I ran SevenNet-0 calculations in SevenNet 0.13.0 for 10 films with (10-10) faces, and the table gives the resulting surface energy and mean nearest-neighbour distance.

| crystal | crystal structure | film | surface energy (J/m²) | mean nearest-neighbour distance (Å) |
|---|---|---|---|---|
| CdTe(10-10) | wurtzite | 8.1 Å | 0.2 | 2.790 |
| PtPb(10-10) | NiAs type | 14.9 Å | 0.5 | 2.823 |
| MgAl(10-10) | R-3m | 10.5 Å | 0.5 | 2.842 |
| ZnGaAu(10-10) | P-62m | 12.5 Å | 0.6 | 2.667 |
| Li2Mg3Au(10-10) | P-3m1 | 16.1 Å | 0.6 | 2.813 |
| AlInO3(10-10) | P6_3/mmc | 8.5 Å | 0.8 | 1.923 |
| HfN(10-10) | NiAs type | 5.4 Å | 1.9 | 2.205 |
| TaNbC2(10-10) | P-3m1 | 13.5 Å | 2.1 | 2.230 |
| Sc2InN3(10-10) | P-3m1 | 11.2 Å | 2.1 | 2.123 |
| WB3(10-10) | R-3m | 4.5 Å | 3.0 | 1.823 |

There is a general tendency for the mean nearest-neighbour distance to be smaller in crystals whose surface energy is higher, with some departures. This does not hold for TaNbC2(10-10) and AlInO3(10-10). Although the surface energy of TaNbC2(10-10) is higher (2.1 J/m² compared with 0.8 J/m²), its mean nearest-neighbour distance is larger (2.230 Å compared with 1.923 Å). CdTe(10-10) shows the lowest surface energy (0.2 J/m²), and WB3(10-10) the highest (3.0 J/m²).